**Calculated mean nearest-neighbour distance and density of crystals that contain phosphorus**

Below are 12 crystals that contain phosphorus. For each, the mean nearest-neighbour distance and density were calculated. The calculations used rev-vdW-DF2 in VASP.

```
crystal     structure  mean nearest-neighbour distance (Å)  density (g/cm³)
AlB5P6           Amm2                                 1.89             2.17
Ga3B3P2N4       P-6m2                                 1.86             3.25
GaP              Fmm2                                 2.26             3.50
P4IN             P3m1                                 2.30             3.66
InBPN           P-6m2                                 2.32             4.02
Ni2P2Te3S3         Cm                                 2.25             4.93
InFePBr          P4mm                                 2.57             5.35
Pd2PBr          P-6m2                                 2.39             6.30
Cr2SbP2      P6_3/mmc                                 2.39             6.44
NbWP2Br2        P-6m2                                 2.56             7.13
MoP         NiAs type                                 2.46             7.30
Ta2P3           P-6m2                                 2.37             8.99
```

Where the density is higher, the mean nearest-neighbour distance is mostly larger too. Ta2P3 is an exception. Its density is higher than that of InFePBr, 8.99 g/cm³ against 5.35 g/cm³. Yet its mean nearest-neighbour distance is smaller, 2.37 Å against 2.57 Å.